## Table of effective electron mass and minimum direct gap for crystals that contain oxygen

Below are 13 crystals that contain oxygen with their effective electron mass and minimum direct gap. All values were calculated with PBEsol using Quantum ESPRESSO 7.5. Relaxation of the structures was done first, with PBE.

```
crystal	structure	electron mass (mₑ)	minimum direct gap (eV)
MgCO3	R-3c	1.14	5.6
Ba2Li2Mg2O5	P-3m1	0.70	2.0
LiIO4	I4_1/a	0.64	2.2
BaSrTi2O6	P4mm	0.61	2.4
Hf2SiPbO8	I-4m2	0.57	2.0
SnSiO4	F-43m	0.47	2.8
MgHfAl2O6	R32	0.47	3.8
HgSO4	F-43m	0.44	1.6
HfGeO4	P-4m2	0.24	1.0
MgZn3O4	Cm	0.20	1.2
GeSnO4	Cmmm	0.16	0.6
SiSn3O8	R-3	0.15	1.0
Cd2GeSnO6	R3	0.14	0.5
```

As a rule, a larger effective electron mass goes with a larger minimum direct gap, though not in every case. Ba2Li2Mg2O5 goes against this: its effective electron mass is larger than that of MgHfAl2O6 (0.70 mₑ against 0.47 mₑ), yet its minimum direct gap is smaller (2.0 eV against 3.8 eV).